Here we look at 7 crystals of space group F222. Their Debye temperature and lattice parameter b, given in the table, come from calculations with r2SCAN carried out in the unnamed code.

```
crystal     elastic Debye temperature (K)  b (Å)
HfTiSi4                               566   8.44
TiTaSi2Ge2                            511   8.50
ZnCdSb4                               188  11.91
ZnCdAs4                               252  10.84
TiMoSi2Ge2                            553   8.51
TiVSi4                                768   8.08
HfTiSi2Ge2                            482   8.59
```

The Debye temperature is highest for TiVSi4, at 768 K, and lowest for ZnCdSb4, at 188 K. As a rule, though not without exceptions, a higher Debye temperature goes together with a smaller lattice parameter b in this table. A case that runs against it is TiMoSi2Ge2, whose Debye temperature of 553 K exceeds the 511 K of TiTaSi2Ge2, while its lattice parameter b of 8.51 Å is larger than the value for TiTaSi2Ge2, 8.50 Å.

Calculations of this kind do not show whether all of these crystals can actually be made, and some of them exist only on paper.